Table of longitudinal speed of sound and density of states near the Fermi level for 14 crystals that contain silicon. The calculations were done in the unnamed plane-wave code with PBE.

```
crystal	structure	longitudinal speed of sound (km/s)	DOS within 0.2 eV of the Fermi level (states/eV per atom)
RuSi	CsCl type	6.849	0.1
WMoSi2Ge2	Cmmm	6.622	0.2
Hf2SiC	P4/mmm	5.218	0.2
ZrSi2	Cmcm	7.203	0.2
SiGe	NiAs type	4.844	0.4
BaAl4Si3	P4/mmm	4.564	0.4
TiPtSi2	Pmc2_1	4.884	0.4
CrCo2Si	Heusler	6.937	0.5
VSi2	P6_222	8.960	0.6
W2SiC	P4/mmm	5.199	0.6
LiY2Si2	P4/mbm	5.945	0.6
NbVSi2	Pmmm	6.834	0.6
TiVSi2	Pmmm	6.918	0.7
Mn2CoSi	F-43m	6.906	0.8
```

Knowing the density of states near the Fermi level here doesn't tell you much about the longitudinal speed of sound. VSi2 comes out with the highest longitudinal speed of sound, 8.960 km/s. The lowest longitudinal speed of sound belongs to BaAl4Si3, at 4.564 km/s. On average, the longitudinal speed of sound is 7.571 km/s for the 3 crystals that contain vanadium and 5.925 km/s for the others.